We calculated the change in volume per atom and maximum gap near the Fermi level of 18 point defects in crystals that contain tellurium with PBE, using VASP 6.6.1, and collected the results in the table below.

| crystal | crystal structure | defect | change in volume (%) | max. gap near the Fermi level (eV) |
|---|---|---|---|---|
| Li2ZrTeO6 | R3 | Nb-doped, cell of 40 atoms | 0.6 | 2.756 |
| Cs2TeCl6 | Fm-3m | Ba-doped, cell of 36 atoms | -4.0 | 2.599 |
| MgZnTe2 | Cm | 12.5% Ag | -0.5 | 1.431 |
| Al2CdTe4 | I-4 | Pb-doped, cell of 35 atoms | 2.6 | 1.000 |
| Mg4Te2SeS | Pm | Bi-doped, cell of 32 atoms | 2.0 | 0.787 |
| Mg2TeS | Cm | 25% Bi | 0.7 | 0.732 |
| ZnCdTe2 | P3m1 | Al-doped, cell of 36 atoms | 1.2 | 0.548 |
| Cd5Te4Se | Cm | S-doped, cell of 30 atoms | -2.2 | 0.476 |
| Cd5Te3Se2 | I-4m2 | 10% Sb | 2.6 | 0.431 |
| Cd4Te3Se | P-43m | Cl-doped, cell of 32 atoms | 0.4 | 0.408 |
| Zn4Te2SeS | Amm2 | 25% Cu | -3.6 | 0.384 |
| Zn3TeSeS | P3m1 | Sb-doped, cell of 36 atoms | 0.8 | 0.379 |
| HgTe | P3_121 | In-doped, cell of 24 atoms | -2.3 | 0.374 |
| Li3SbTe4 | P-43m | As-doped, cell of 32 atoms | -1.7 | 0.362 |
| Ni3TeO6 | R3 | Fe-doped, cell of 40 atoms | 0.7 | 0.340 |
| Cd5TeSe2S2 | I-4m2 | 10% Ga | -0.4 | 0.331 |
| AgSbTeSe | P3m1 | I-doped, −2% biaxial strain in the (0001) plane, cell of 36 atoms | 3.6 | 0.293 |
| Cd5Te4S | R3m | Al-doped, cell of 30 atoms | 0.0 | 0.284 |

The range of change in volume per atom runs from -4.0 % for Ba-doped Cs2TeCl6 up to 3.6 % for I-doped AgSbTeSe. In this set, the maximum gap near the Fermi level and the change in volume per atom seem to vary independently of each other.